### Table of c-axis phonon-limited resistivity at 300 K and elastic constant C11 for crystals that contain nitrogen

The table lists c-axis phonon-limited resistivity at 300 K and elastic constant C11 for 13 crystals that contain nitrogen, all calculated at the PBEsol level with the unnamed plane-wave code.

| crystal | c-axis phonon-limited resistivity at 300 K (μΩ cm) | C11 (GPa) |
|---|---|---|
| ZrHfCN (P4/mmm) | 11.3 | 508.5 |
| ZrHfCN (P3m1) | 17.8 | 478.1 |
| ZrHfTi2N4 (P4/mmm) | 19.4 | 515.3 |
| V6CN2 (P-31m) | 25.9 | 471.4 |
| NbW2CN2 (P3m1) | 28.1 | 666.3 |
| TaMo2CN2 (P3m1) | 35.8 | 642.4 |
| TiMo3N4 (P-3m1) | 51.1 | 613.4 |
| Ti2SiN (R3m) | 52.7 | 328.7 |
| Sc2N (I4_1/amd) | 58.0 | 238.3 |
| Ti3NbAl2N2 (P3m1) | 66.5 | 321.1 |
| TiW2CN2 (P-6m2) | 74.4 | 712.2 |
| TiNbMo2N4 (P3m1) | 100.9 | 576.0 |
| HfMoCN (P3m1) | 264.6 | 523.2 |

Here the elastic constant C11 gives no useful hint about the c-axis phonon-limited resistivity at 300 K. ZrHfTi2N4 and HfMoCN have nearly the same elastic constant C11 (515.3 GPa and 523.2 GPa) but clearly different c-axis phonon-limited resistivities at 300 K: 19.4 μΩ cm and 264.6 μΩ cm. Between ZrHfCN (P4/mmm) (11.3 μΩ cm) and HfMoCN (264.6 μΩ cm) lies the whole spread of c-axis phonon-limited resistivity at 300 K in this table.